Listed below are 16 crystals of space group P-6m2. Their electron–phonon coupling constant and elastic constant C33 were calculated in the unnamed plane-wave code with PBEsol.

```
crystal,electron–phonon coupling λ,C33 (GPa)
Al3Ru3W2,1.05,424
NbMoSiC,0.83,315
In2Ni3Pd,0.55,233
Zr2Mo3N5,0.45,688
ZrTaAlC,0.41,276
RhRu3,0.41,657
NbAlWC,0.36,340
TaNb4C2N3,0.36,815
NbW2CN2,0.33,858
Nb5MoN6,0.32,647
InCu6Sn,0.32,228
InAg2Au,0.28,163
HfNb5N6,0.25,658
TiMo2CN2,0.25,835
TaCo6W,0.21,558
TaNb3N4,0.19,662
```

Between elastic constant C33 and electron–phonon coupling constant there is no clear trend in these data. Of all entries, NbW2CN2 has the highest elastic constant C33 and InAg2Au the lowest elastic constant C33, with 858 GPa and 163 GPa. For the 3 crystals that contain indium, the mean elastic constant C33 is 208 GPa, compared with 595 GPa for the rest.